# Values of minimum direct gap and mean nearest-neighbour distance calculated for crystals of four elements

The table lists the calculated minimum direct gap and mean nearest-neighbour distance of 14 crystals of four elements. All values were obtained with PBE in GPAW.

```
crystal    structure  minimum direct gap (eV)  mean nearest-neighbour distance (Å)
Na2WSnO6         R-3                    2.941                                 2.03
K2TaNbO6         R3m                    2.306                                 2.10
Ba2TaBiO6       C2/m                    2.553                                 2.19
CsZr2BiO6     P4/mmm                    2.594                                 2.25
NaSr3BiO6       R-3c                    2.028                                 2.27
LaCuSO         P-6m2                    0.147                                 2.32
KLiHI           P4mm                    3.927                                 2.40
Zn4TeSeS2         Cm                    0.931                                 2.41
MgZnPI          P3m1                    0.853                                 2.47
Al2GaSb2P         Cm                    0.842                                 2.50
Ti2AlPd2P        R3m                    0.577                                 2.54
Na4CuAuP2       C2/m                    0.573                                 2.63
KNaGeAs2        Ima2                    0.740                                 2.79
SnPbTeS          R3m                    0.254                                 3.03
```

The largest minimum direct gap in the table is found for KLiHI, at 3.927 eV, and the smallest for LaCuSO, at 0.147 eV. The minimum direct gaps and mean nearest-neighbour distances in the table are broadly anticorrelated: crystals with a larger minimum direct gap mostly show a smaller mean nearest-neighbour distance. This trend is not followed by KLiHI and K2TaNbO6. For KLiHI, the minimum direct gap is 3.927 eV and the mean nearest-neighbour distance is 2.40 Å, while for K2TaNbO6 they are 2.306 eV and 2.10 Å. Thus the minimum direct gap of KLiHI is larger, but its mean nearest-neighbour distance is larger. The mean minimum direct gap amounts to 0.444 eV for the 3 crystals that contain sulfur and to 1.812 eV for all other crystals in the table.